Table of change in volume per atom, substitution energy, maximum gap near the Fermi level and maximum atomic spin moment for point defects in crystals that contain magnesium

This table contains calculated values of change in volume per atom, substitution energy, maximum gap near the Fermi level and maximum atomic spin moment for 7 point defects in crystals that contain magnesium. The calculations used PBE and were carried out in Quantum ESPRESSO.

```
crystal	crystal structure	defect	change in volume (%)	substitution energy (eV)	max. gap near the Fermi level (eV)	max. spin moment of an atom (μB)
MgSiO3	Imm2	Al-doped, cell of 30 atoms	1.8	1.12	4.4	0.09
MgZnGeO4	Imma	Cu-doped, cell of 28 atoms	-0.2	2.12	0.6	0.62
Mg2SiGeN4	Pc	C-doped, cell of 32 atoms	1.1	3.49	2.3	0.38
Mg2Zn3O5	R3m	N-doped, cell of 30 atoms	0.1	4.82	0.9	0.37
MgZn2O3	P3m1	Cu-doped, cell of 36 atoms	0.0	5.00	0.6	0.59
KMgF3	cubic perovskite	Cu-doped, cell of 35 atoms	0.6	6.41	4.5	0.76
MgZnO2	P3m1	P-doped, cell of 36 atoms	4.1	6.80	0.7	0.30
```

Of all entries, P-doped MgZnO2 has the highest substitution energy, 6.80 eV, and Al-doped MgSiO3 the lowest, 1.12 eV. No clear relation between substitution energy and maximum atomic spin moment is seen in this table.

The defects carry no charge, and the pure elements serve as the reservoirs for exchanged atoms.